# Calculated Debye temperature, c-axis Drude plasma energy and Fermi velocity for crystals of space group P-3m1

We consider 12 crystals of space group P-3m1. Their Debye temperature, c-axis Drude plasma energy and Fermi velocity were computed in the unnamed plane-wave code at the r2SCAN level and are listed below.

```
crystal	elastic Debye temperature (K)	c-axis Drude plasma energy (eV)	mean Fermi velocity (×10⁵ m/s)
AgAuSn2	172.4	6.055	10.535
CuAuSn2	218.3	7.051	11.833
PdPtSn2	232.5	5.324	9.236
CuPdSn2	249.3	6.338	10.672
NiPdSn2	276.5	4.802	7.752
Nb2Mo	319.0	8.198	5.602
AlCu2Ag	328.6	6.976	8.427
AlCu2Pt	352.8	4.389	6.379
Hf2PC	377.1	3.370	3.619
Hf2CO	447.8	3.562	3.694
Zr2BC	580.9	6.565	5.310
TaVC2	646.0	5.176	3.602
```

- The Debye temperature spans a range from 172.4 K for AgAuSn2 to 646.0 K for TaVC2.
- Crystals with a higher Fermi velocity tend to have a lower Debye temperature. The rule is not strict.
- Compare Zr2BC and Hf2PC. The Fermi velocity of Zr2BC is higher, at 5.310 ×10⁵ m/s against 3.619 ×10⁵ m/s. Yet its Debye temperature is higher: 580.9 K against 377.1 K.
- Consider the 4 crystals that contain carbon. Their mean Debye temperature is 513.0 K. The remaining crystals average 268.7 K.
- The crystals Hf2PC and TaVC2 have almost equal Fermi velocity (3.619 ×10⁵ m/s and 3.602 ×10⁵ m/s). Yet their Debye temperature is clearly different (377.1 K and 646.0 K).